## Properties of crystals of space group I-4m2: transverse speed of sound, elastic constant C11 and formation energy

This table gives calculated transverse speed of sound, elastic constant C11 and formation energy for 13 crystals of space group I-4m2. The calculations used PBEsol and were run in VASP.

| crystal | transverse speed of sound (km/s) | C11 (GPa) | formation energy (eV/atom) |
|---|---|---|---|
| Hg3Te2Se | 1.32 | 69.4 | -0.1541 |
| CsAlF4 | 1.40 | 29.8 | -3.2784 |
| MgHg2SeS2 | 1.59 | 85.2 | -0.5827 |
| Mg3Se2S | 2.34 | 78.7 | -1.2753 |
| Al2GaAs3 | 3.10 | 133.5 | -0.3926 |
| Si2Sn | 3.30 | 134.3 | 0.1378 |
| VWC | 3.44 | 613.5 | -0.2207 |
| ZrSiO4 | 3.77 | 324.5 | -2.9833 |
| Al3AsP2 | 3.92 | 149.0 | -0.5221 |
| Al2GaP3 | 4.04 | 159.9 | -0.5139 |
| Al2BAsP2 | 4.14 | 176.4 | -0.2190 |
| Si2Ge | 4.15 | 172.0 | 0.0236 |
| Al2GaN3 | 5.18 | 390.5 | -1.2038 |

Across the table, the elastic constant C11 is usually higher where the transverse speed of sound is higher. The tendency does not hold for Si2Ge and VWC: Si2Ge has the higher transverse speed of sound of the two, 4.15 km/s against 3.44 km/s, but its elastic constant C11, 172.0 GPa, is lower than that of VWC, 613.5 GPa. Averaged over the 3 crystals that contain selenium, the elastic constant C11 is 77.8 GPa. The remaining crystals give a mean of 228.3 GPa. Along Al2GaN3 390.5 GPa, Al2GaP3 159.9 GPa, Al2GaAs3 133.5 GPa, where a single element is exchanged for the one below it in the periodic table, every step brings a decrease in elastic constant C11.